## Calculated density of states near the Fermi level, band gap and density, crystals that contain strontium

Below: density of states near the Fermi level, band gap and density for 15 crystals that contain strontium, as calculated with PBE in VASP.

| crystal | DOS within 0.2 eV of the Fermi level (states/eV per atom) | band gap (eV) | density (g/cm³) |
|---|---|---|---|
| SrRu2As2 (I4/mmm) | 0.363 | 0.00 | 7.268 |
| SrCoO3 (cubic perovskite) | 0.712 | 0.00 | 5.727 |
| SrCaHfRuO6 (F-43m) | 0.262 | 0.00 | 6.419 |
| Sr2NbSnO6 (Fm-3m) | 0.212 | 0.00 | 5.471 |
| SrAg4Sb2 (R-3m) | 0.145 | 0.00 | 7.544 |
| SrZrAl4Pd4 (P4mm) | 0.630 | 0.00 | 6.287 |
| SrRh2 (cubic Laves) | 1.185 | 0.00 | 8.353 |
| SrCaCu2Se4 (P4/mmm) | 0.315 | 0.00 | 4.846 |
| SrMoO3 (cubic perovskite) | 0.379 | 0.00 | 6.005 |
| NaSr2CBr (P4mm) | 0.317 | 0.00 | 3.120 |
| Sr2ZnWS6 (Fm-3m) | 0.263 | 0.00 | 4.581 |
| SrSn2Sb2 (P-3m1) | 0.519 | 0.00 | 5.472 |
| SrFeC2N (P4/mmm) | 0.778 | 0.00 | 4.763 |
| SrAlGe (P-6m2) | 0.421 | 0.00 | 4.024 |
| SrZrGa4Pd4 (P4mm) | 0.590 | 0.00 | 7.762 |

SrRh2 came out with the highest density (8.353 g/cm³), while NaSr2CBr had the lowest density (3.120 g/cm³). No clear tendency linked the density of states near the Fermi level to the density among these crystals. SrCaCu2Se4 and SrFeC2N had nearly the same density (4.846 g/cm³ and 4.763 g/cm³) but clearly different values of density of states near the Fermi level (0.315 states/eV per atom and 0.778 states/eV per atom).

The densities from PBE were likely slightly too low, since this method usually gives volumes slightly larger than measured. Whether every one of these crystals can actually be made was not settled by the calculations, and some are known only on paper.